Using VASP 6.6.1 and SCAN, we calculated the band gaps for 14 crystals of space group R3m that contain oxygen, and the table shows the results. The structures themselves were not relaxed in these calculations. That step had been done earlier with PBEsol. The mean atomic mass is not a calculated result. It follows directly from each crystal's formula. Whether all of these crystals can be made remains an open question that calculations of this kind do not answer, and some exist only on paper.

```
crystal,band gap (eV),mean atomic mass (u)
VMnPb3O8,1.4,65.81
TiBiO3,0.0,60.97
ScFeO3,0.0,29.76
SrHfO3,4.3,62.82
GaInCuO4,0.0,44.58
AgNO3,1.8,33.97
Mg2Zn3O5,1.7,32.47
MgGaInO4,2.6,38.98
GaAgSeO,0.0,68.14
Sr3VMnO8,2.0,38.21
NaMoSO,0.0,41.75
AgPO3,1.5,37.37
LuScO3,3.5,53.58
BiFeO3,0.0,62.56
```

A similar mean atomic mass does not guarantee a similar band gap. SrHfO3 and BiFeO3 are close in mean atomic mass (62.82 u and 62.56 u) yet differ clearly in band gap (4.3 eV and 0.0 eV). Whatever the mean atomic mass, the band gap seems to go its own way in this table.